This table covers 17 point defects in crystals that contain magnesium. For each crystal it gives change in volume per atom, distance to the site's neighbours and maximum gap near the Fermi level, as calculated with PBEsol in VASP 6.6.1.

| crystal | crystal structure | defect | change in volume (%) | mean distance to neighbours (Å) | max. gap near the Fermi level (eV) |
|---|---|---|---|---|---|
| SrMg2Bi2 | P-3m1 | 25% Sn | -0.83 | 2.9124 | 0.23 |
| Mg2ZnO3 | P-6m2 | Au-doped, cell of 48 atoms | 1.50 | 2.2823 | 0.65 |
| Mg3CdO4 | P4/mmm | Al-doped, −2% biaxial strain in the (001) plane, cell of 32 atoms | 3.34 | 2.0638 | 0.80 |
| MgZnSnSe4 | I-4 | Ga-doped, cell of 35 atoms | -2.24 | 2.4341 | 0.85 |
| Mg3As2 | P-3m1 | Te-doped, cell of 30 atoms | 2.94 | 2.9722 | 0.86 |
| MgZnSnO4 | Imma | Ta-doped, cell of 28 atoms | 1.04 | 1.8712 | 0.88 |
| Mg3BN3 | P6_3/mmc | Pb-doped, cell of 42 atoms | 2.71 | 2.4964 | 1.13 |
| Mg2Zn3O5 | R3m | 11.1% Al | -0.02 | 1.8042 | 1.18 |
| BaMg2P2 | P-3m1 | 25% Rb | 0.83 | 3.3080 | 1.24 |
| Mg2C3 | Pnnm | 8.33% O | 0.98 | 1.9605 | 1.44 |
| KMgP | Cmme | Ca-doped, −4.5% biaxial strain in the (110) plane, cell of 24 atoms | -0.60 | 3.4213 | 1.59 |
| Mg3Zn2O5 | I4/mmm | Bi-doped, cell of 50 atoms | 4.82 | 2.3141 | 1.67 |
| MgO | rock salt | 3.7% Au | 1.99 | 2.2624 | 1.73 |
| Mg3ZnO4 | Pm-3m | Al-doped, cell of 32 atoms | 0.85 | 1.9487 | 1.99 |
| MgTe | wurtzite | I-doped, cell of 36 atoms | 0.93 | 2.9981 | 2.21 |
| KMgF3 | cubic perovskite | Sb-doped, cell of 35 atoms | 7.16 | 2.2730 | 3.15 |
| MgF2 | P4_2/mnm | Cu-doped, cell of 24 atoms | 0.50 | 2.0309 | 4.03 |

No clear link between the maximum gap near the Fermi level and the change in volume per atom appears in these data.